The table below lists the longitudinal speed of sound and Poisson's ratio of 7 crystals that contain molybdenum, as calculated with PET-OMat-S+D3(BJ) in UPET 0.3.1.

| crystal | longitudinal speed of sound (km/s) | Poisson's ratio |
|---|---|---|
| Al6MoO12 (R-3) | 9.3 | 0.2838 |
| WMo2Si6 (C222) | 7.4 | 0.2281 |
| WMoSi4 (P2) | 7.1 | 0.2332 |
| BeMoO4 (F-43m) | 7.0 | 0.3435 |
| CdMoSiO6 (P312) | 6.3 | 0.3132 |
| NaLaMgMoO6 (F-43m) | 6.2 | 0.3630 |
| V2WMoO10 (P-4) | 3.8 | -0.0077 |

In this table, Poisson's ratio and longitudinal speed of sound show no clear relation to each other.

Some of these crystals exist only on paper, and calculations like these cannot show whether all of them can be made.